### Crystals of space group Pm-3m and their calculated volume per atom and density

We calculate the volume per atom and density of 18 crystals of space group Pm-3m with PBEsol, using VASP 6.6.1, and collect the values in the table below. The mean atomic mass is given by the formula and is not a calculated result.

```
crystal	mean atomic mass (u)	volume per atom (Å³)	density (g/cm³)
K	39	76.45	0.85
Mg3PbO	59	16.72	5.88
Ni	59	12.07	8.07
CaB6	15	10.06	2.47
Be	9	10.19	1.47
Li3TeH	30	14.27	3.48
Mn3SnH	57	10.99	8.60
Ir	192	16.42	19.44
NbRu3C	82	12.88	10.52
Yb	173	33.88	8.48
Rh	103	15.63	10.93
In3HSe	85	21.71	6.49
Cr	52	12.39	6.97
ZnNi3N	51	10.22	8.30
Pd	106	16.78	10.53
Bi	209	33.35	10.40
Br	80	28.85	4.60
V	51	14.06	6.02
```

The density is highest for Ir, at 19.44 g/cm³, and lowest for K, at 0.85 g/cm³. The mean atomic mass and the density largely go together: a higher mean atomic mass usually comes with a higher density. Compared with ZnNi3N, Br has a higher mean atomic mass, 80 u against 51 u, but a density that is lower, 4.60 g/cm³ against 8.30 g/cm³. Although the atoms of Br are heavier than those of ZnNi3N, Br has the lower density. The volume per atom explains this: 28.85 Å³ for Br against 10.22 Å³ for ZnNi3N.